Calculated values of defect formation energy and gap between filled and empty levels are given for 10 tellurium vacancies in crystals that contain tellurium. The calculations used PBEsol in VASP 6.6.1.

```
crystal	crystal structure	defect	defect formation energy (eV)	gap between filled and empty levels (eV)
Bi2Sb2Te5Se	–	Te vacancy (site 3 of 5), sheet, cell of 19 atoms	1.82	0.00
BiSbTeSe2	–	Te vacancy (next to 4 Bi and 2 Sb), sheet, cell of 19 atoms	1.74	0.00
Zn3Hg3Te5Se	P3m1	Te vacancy (site 4 of 5), cell of 35 atoms	1.66	0.00
Hf4Te4SeS3	–	Te vacancy (site 2 of 2), sheet, cell of 35 atoms	2.21	0.00
BiSb3Te6	–	Te vacancy (site 4 of 6), sheet, cell of 19 atoms	1.77	0.12
ScGeBiTe4	–	Te vacancy (next to 3 Ge and 3 Sc), sheet, cell of 27 atoms	2.51	0.67
Zn4CdTe4Se	R3m	Te vacancy (site 2 of 4), cell of 29 atoms	1.70	0.81
MgCd4Te2Se3	Cm	Te vacancy (next to 4 Cd), cell of 29 atoms	2.30	1.25
MgZn2Te3	P3m1	Te vacancy (next to 1 Mg and 3 Zn), cell of 23 atoms	3.17	1.32
ZnBeTeSe	Pmm2	Te vacancy, cell of 31 atoms	2.70	1.55
```

Where the gap between filled and empty levels is larger, the defect formation energy is mostly higher too. For the Te vacancy in Zn4CdTe4Se and the Te vacancy in Hf4Te4SeS3 the order is different: the Te vacancy in Zn4CdTe4Se has the larger gap between filled and empty levels (0.81 eV versus 0.00 eV), while its defect formation energy (1.70 eV) is lower than that of the Te vacancy in Hf4Te4SeS3 (2.21 eV). Splitting the table, the 3 crystals that contain antimony give a mean gap between filled and empty levels of 0.04 eV, and the rest give 0.80 eV.

Only neutral defects are considered, with atoms exchanged with the pure elements.